Maximum atomic spin moment and maximum shift of a host atom of point defects in crystals that contain nitrogen

For 7 point defects in crystals that contain nitrogen, this entry gives maximum atomic spin moment and maximum shift of a host atom as obtained from PBE calculations in Quantum ESPRESSO 7.5.

| crystal | crystal structure | defect | max. spin moment of an atom (μB) | max. shift of a host atom (Å) |
|---|---|---|---|---|
| Sn3N4 | P6_3/m | Sn vacancy, cell of 27 atoms | 0.773 | 0.6 |
| Si3N4 | P6_3/m | Si vacancy, cell of 27 atoms | 0.621 | 0.2 |
| GaAlN2 | P3m1 | Ga vacancy, cell of 35 atoms | 0.457 | 0.2 |
| GaN | wurtzite | N interstitial, cell of 37 atoms | 0.238 | 0.7 |
| YScInN3 | Pmmm | Y interstitial, cell of 25 atoms | 0.114 | 1.6 |
| Si3Ge3N8 | R3 | N vacancy (next to 1 Ge and 2 Si), cell of 27 atoms | 0.088 | 0.3 |
| AlBN2 | R3m | N vacancy (site 1 of 4), cell of 31 atoms | 0.038 | 0.1 |

The maximum atomic spin moment gives little guide to the maximum shift of a host atom here. Of the crystals listed, the Y interstitial in YScInN3 has the largest maximum shift of a host atom, 1.6 Å, and the N vacancy in AlBN2 the smallest, 0.1 Å.